## Results: mean nearest-neighbour distance, band gap, surface energy and ionisation energy of films with (110) faces that contain antimony

This page collects the mean nearest-neighbour distance, band gap, surface energy and ionisation energy of 7 films with (110) faces that contain antimony, as calculated with r2SCAN in the unnamed code.

```
crystal        crystal structure    film  mean nearest-neighbour distance (Å)  band gap (eV)  surface energy (J/m²)  ionisation energy (eV)
BSbO4(110)              I4_1/amd   6.7 Å                               1.5914           2.09                    1.4                     8.4
Mg2SbN3(110)              Cmc2_1  10.2 Å                               1.9820           1.49                    1.8                     5.6
In2SbAs(110)               I-42d   6.7 Å                               2.6824           0.54                    0.5                     4.9
GaAlSb2(110)               I-42d   8.7 Å                               2.6483           0.94                    0.6                     4.9
InSb(110)            zinc blende  18.2 Å                               2.8278           0.64                    0.4                     4.7
ScPdSb(110)         half-Heusler   4.4 Å                               2.5829           0.65                    1.2                     4.1
Sr2MgSb2(110)             Cmc2_1   9.2 Å                               2.9619           1.07                    0.8                     3.2
```

Crystals with a larger band gap mostly show a higher surface energy as well, with some exceptions. This does not hold for BSbO4(110) and Mg2SbN3(110). The band gap of BSbO4(110) is larger (2.09 eV against 1.49 eV), but its surface energy of 1.4 J/m² is lower than the 1.8 J/m² of Mg2SbN3(110). The band gap of InSb(110) and of ScPdSb(110) is nearly identical, at 0.64 eV and 0.65 eV, yet the surface energy is 0.4 J/m² for InSb(110) and 1.2 J/m² for ScPdSb(110).